Films with (001) faces: work function and density of states near the Fermi level

Each row of the table is one of 10 films with (001) faces, and the columns give the work function and density of states near the Fermi level. These numbers were not measured but calculated, with rev-vdW-DF2 in CP2K.

```
crystal         crystal structure                     film  work function (eV)  DOS within 0.2 eV of the Fermi level (states/eV per atom)
Zr2HfN3(001)               I4/mmm                   20.6 Å               2.371                                                      0.340
AlMoSi(001)                     –   8 Å, Al at the surface               3.592                                                      0.713
Cu4PbSb(001)                    –  12 Å, Pb at the surface               4.015                                                      0.402
Ga4Au3Sn8(001)                  –  10 Å, Ga at the surface               4.187                                                      0.489
AuSn4(001)                      –  10 Å, Sn at the surface               4.334                                                      0.469
Au3Sn8Sb4(001)                  –  10 Å, Sb at the surface               4.373                                                      0.374
MoSi2(001)                      –   8 Å, Si at the surface               4.637                                                      0.519
Cu2Sb(001)                      –  12 Å, Sb at the surface               4.687                                                      0.392
WMo2(001)                    Fmmm                    6.7 Å               4.830                                                      0.986
HgPbS2(001)                     –  12 Å, Hg at the surface               5.650                                                      0.442
```

It is natural to ask whether the work function and the density of states near the Fermi level are linked. For the crystals in this table, there is no clear sign that they are. Of all the crystals in the table, WMo2(001) has the highest density of states near the Fermi level, at 0.986 states/eV per atom, and Zr2HfN3(001) has the lowest density of states near the Fermi level, at 0.340 states/eV per atom. On average, the density of states near the Fermi level is 0.739 states/eV per atom for the 3 crystals that contain molybdenum and 0.415 states/eV per atom for all the others.